## Point defects in crystals that contain germanium, distance to the site's neighbours, maximum gap near the Fermi level and change in volume per atom

For 12 point defects in crystals that contain germanium I ran r2SCAN+rVV10 calculations in the unnamed plane-wave code to get the distance to the site's neighbours, maximum gap near the Fermi level and change in volume per atom. The values are in the table.

| crystal | crystal structure | defect | mean distance to neighbours (Å) | max. gap near the Fermi level (eV) | change in volume (%) |
|---|---|---|---|---|---|
| GeAs2Te4 | R-3m | 25% Bi | 3.126 | 0.32 | 3.9 |
| GeBi4Te7 | P-3m1 | Cl-doped, cell of 36 atoms | 3.000 | 0.66 | −0.1 |
| GeSe | Pnma | 6.25% Nb | 2.649 | 0.36 | −1.5 |
| CdGeP2 | I-42d | S-doped, cell of 32 atoms | 2.529 | 0.91 | 0.7 |
| GeS | Pnma | 6.25% Si | 2.518 | 0.40 | −0.6 |
| Ge4SnTe4Se | R3m | P-doped, cell of 30 atoms | 2.480 | 0.47 | −3.4 |
| MgGeAs2 | I-42d | P-doped, cell of 32 atoms | 2.405 | 0.94 | −0.1 |
| ZnCu2GeS4 | I-42m | Ga-doped, cell of 40 atoms | 2.279 | 0.88 | 0.0 |
| PdGeS3 | C2/m | Ga-doped, cell of 30 atoms | 2.271 | 1.18 | −1.2 |
| In2SiGeO7 | Cm | Sb-doped, cell of 44 atoms | 1.908 | 2.77 | 2.2 |
| Ge3N4 | P6_3/m | Fe-doped, cell of 42 atoms | 1.854 | 0.82 | 0.3 |
| GeNi2O4 | spinel | H-doped, cell of 28 atoms | 1.582 | 1.08 | 0.2 |

The maximum gap near the Fermi level and the distance to the site's neighbours tend to move in opposite directions in this table, although a few rows break the pattern. I note P-doped MgGeAs2 as an exception. Against Fe-doped Ge3N4, it has the larger maximum gap near the Fermi level (0.94 eV against 0.82 eV), while its distance to the site's neighbours is larger (2.405 Å against 1.854 Å). The distance to the site's neighbours of GeAs2Te4 with 25% Bi, 3.126 Å, is the largest distance to the site's neighbours here, while that of H-doped GeNi2O4, 1.582 Å, is the smallest distance to the site's neighbours.